Volume per atom and density for crystals of space group Imm2 that contain oxygen

For 10 crystals of space group Imm2 that contain oxygen, the volume per atom and density were calculated in SevenNet at the SevenNet-l3i5 level and are listed in the table.

<table>
<tr><th>crystal</th><th>volume per atom (Å³)</th><th>density (g/cm³)</th></tr>
<tr><td>Na2LiN3O6</td><td>12.78</td><td>2.068</td></tr>
<tr><td>Mg2Zn2SiGeO8</td><td>10.25</td><td>4.722</td></tr>
<tr><td>SrCaSn2O6</td><td>13.41</td><td>5.711</td></tr>
<tr><td>Ba3SrNi4O8</td><td>15.55</td><td>5.755</td></tr>
<tr><td>HfTiSi2O8</td><td>9.87</td><td>5.756</td></tr>
<tr><td>Zn2CdO3</td><td>13.78</td><td>5.847</td></tr>
<tr><td>HfAl2Cu2SnO8</td><td>11.38</td><td>6.316</td></tr>
<tr><td>ZrAl2PbO6</td><td>10.85</td><td>6.864</td></tr>
<tr><td>HfGa2Cu2SnO8</td><td>11.95</td><td>6.868</td></tr>
<tr><td>HfIn2Cu2SnO8</td><td>13.24</td><td>7.005</td></tr>
</table>

At the two ends of the volume per atom range are Ba3SrNi4O8, with 15.55 Å³, and HfTiSi2O8, with 9.87 Å³. The density varies without a clear pattern when the crystals are ordered by volume per atom. Density relates directly to mass and volume per atom. Dividing the mean atomic mass in u by the volume per atom in Å³ and multiplying by 1.6605 yields the density in g/cm³. Replacing the element by the next one down its group raises the volume per atom every time: HfAl2Cu2SnO8 11.38 Å³, HfGa2Cu2SnO8 11.95 Å³, HfIn2Cu2SnO8 13.24 Å³.